Below are 12 films that contain sodium, each with its band gap, ionisation energy and electron affinity as calculated with PBE in CP2K 2026.2. Structure relaxation was done separately, with PBEsol.

| crystal | crystal structure | film | band gap (eV) | ionisation energy (eV) | electron affinity (eV) |
|---|---|---|---|---|---|
| Na3PS4(001) | – | 14 Å, S at the surface | 2.4 | 5.8 | 3.364 |
| NaGeNO(100) | Pca2_1 | 11.2 Å | 2.3 | 5.5 | 3.250 |
| Na3Ag2Cl5(010) | Immm | 11.0 Å | 2.2 | 5.2 | 3.019 |
| KNaLi2Te2(110) | Pmma | 9.3 Å | 2.1 | 4.3 | 2.278 |
| CsK3Na2Br6(11-20) | – | 7 Å, Na at the surface | 3.7 | 6.0 | 2.239 |
| NaYSO(11-20) | P3m1 | 4.2 Å | 2.7 | 4.9 | 2.196 |
| BaNaP(10-10) | P-62m | 6.8 Å | 0.5 | 2.6 | 2.067 |
| NaCl(110) | rock salt | 15.8 Å | 4.3 | 6.3 | 1.927 |
| NaLiH4N2(010) | Fdd2 | 8.4 Å | 2.4 | 3.9 | 1.542 |
| Cs2NaBr3(11-20) | P-3m1 | 4.7 Å | 4.1 | 5.6 | 1.534 |
| NaSi2N3(110) | Cmc2_1 | 4.8 Å | 2.8 | 4.2 | 1.353 |
| NaLiCl2(110) | P4/mmm | 13.4 Å | 5.4 | 6.8 | 1.315 |

The band gap ranges from 0.5 eV for BaNaP(10-10) up to 5.4 eV for NaLiCl2(110). Crystals with a higher ionisation energy mostly have a larger band gap too.

Compare NaGeNO(100) and NaSi2N3(110). The ionisation energy of NaGeNO(100) is higher, 5.5 eV against 4.2 eV, but its band gap is smaller: 2.3 eV against 2.8 eV. A further exception is Na3Ag2Cl5(010) compared with NaLiH4N2(010). By ionisation energy, Na3Ag2Cl5(010) comes out ahead with 5.2 eV against 3.9 eV. Its band gap is nonetheless smaller, 2.2 eV against 2.4 eV. Of the crystals here, 3 contain chlorine. The band gap averages 4.0 eV among them and 2.6 eV among the rest.